Density and mean nearest-neighbour distance for a set of crystals that contain arsenic

This table gives the density and mean nearest-neighbour distance for 15 crystals that contain arsenic. The values come from calculations with rev-vdW-DF2, done in VASP. The column with the mean atomic mass is not a computed result. It is derived from the formula.

| crystal | structure | density (g/cm³) | mean atomic mass (u) | mean nearest-neighbour distance (Å) |
|---|---|---|---|---|
| AlAsPN | P3m1 | 3.361 | 37 | 2.1034 |
| CuAs2O4 | P4_2/mbc | 4.399 | 40 | 1.8393 |
| AlB7As8 | Pmm2 | 3.783 | 44 | 1.9917 |
| Al2In2AsN3 | P3m1 | 5.197 | 50 | 2.0951 |
| ScNi6AsP3 | P-6m2 | 6.879 | 51 | 2.3149 |
| AsS | P2_1/c | 3.645 | 53 | 2.2755 |
| AsS | NiAs type | 4.718 | 53 | 2.6967 |
| MoAsBr | P-6m2 | 6.979 | 84 | 2.6230 |
| MoAs | WC type | 8.746 | 85 | 2.5557 |
| Ge2BiAsSe5 | P3m1 | 6.133 | 92 | 2.7148 |
| RuAsI | P-6m2 | 7.439 | 101 | 2.6166 |
| Ge2SbAsTe5 | P3m1 | 6.269 | 109 | 2.9573 |
| BiAs3Te4Se2 | R3m | 6.574 | 110 | 2.8746 |
| AsI3 | R-3 | 5.142 | 114 | 2.8390 |
| WMoAs2I2 | P-6m2 | 8.716 | 114 | 2.6855 |

At the top of the range in mean nearest-neighbour distance stands Ge2SbAsTe5, with 2.9573 Å. At the bottom stands CuAs2O4, with 1.8393 Å. The mean atomic mass and the mean nearest-neighbour distance tend to rise together. Where the mean atomic mass is higher, the mean nearest-neighbour distance is mostly larger too. The tendency fails for RuAsI and AsS (NiAs type). Of the two, RuAsI has the higher mean atomic mass, with 101 u against 53 u. But the mean nearest-neighbour distance of RuAsI is smaller: 2.6166 Å against 2.6967 Å.